# Calculated volume per atom, effective hole mass and density of crystals that contain silicon

For 8 crystals that contain silicon, the volume per atom, effective hole mass and density were calculated with WC using SIESTA 5.4.2, and the results are gathered in the following table. Unlike the other columns, the mean atomic mass is not calculated but simply follows from the formula of each crystal.

```
crystal            volume per atom (Å³)  hole mass (mₑ)  density (g/cm³)  mean atomic mass (u)
HfSiC2 (P3m1)                     13.15             0.9              7.3                  57.6
Zn2SiSnN4 (Pc)                    11.92             0.5              5.8                  41.7
SiGeSn2O8 (P-1)                   10.52             1.7              6.1                  38.8
ZrSiC2 (P3m1)                     13.37             0.4              4.5                  35.8
SnSiO4 (I4_1/amd)                 10.92             2.3              5.3                  35.1
ZrSiO4 (I4_1/amd)                 10.93             2.2              4.6                  30.6
Si3Ge3N8 (Pm)                     11.58             1.2              4.2                  29.6
Ti2SiGeO8 (Immm)                   9.61             1.7              4.7                  27.0
```

Of all the crystals listed, ZrSiC2 shows the largest volume per atom (13.37 Å³), while the smallest volume per atom belongs to Ti2SiGeO8 (9.61 Å³). The volume per atom and the effective hole mass tend to run in opposite directions here: a larger volume per atom usually goes together with a smaller effective hole mass. An exception can be seen in SnSiO4 compared with Ti2SiGeO8, since SnSiO4 has a larger volume per atom (10.92 Å³ as opposed to 9.61 Å³) but a larger effective hole mass (2.3 mₑ as opposed to 1.7 mₑ).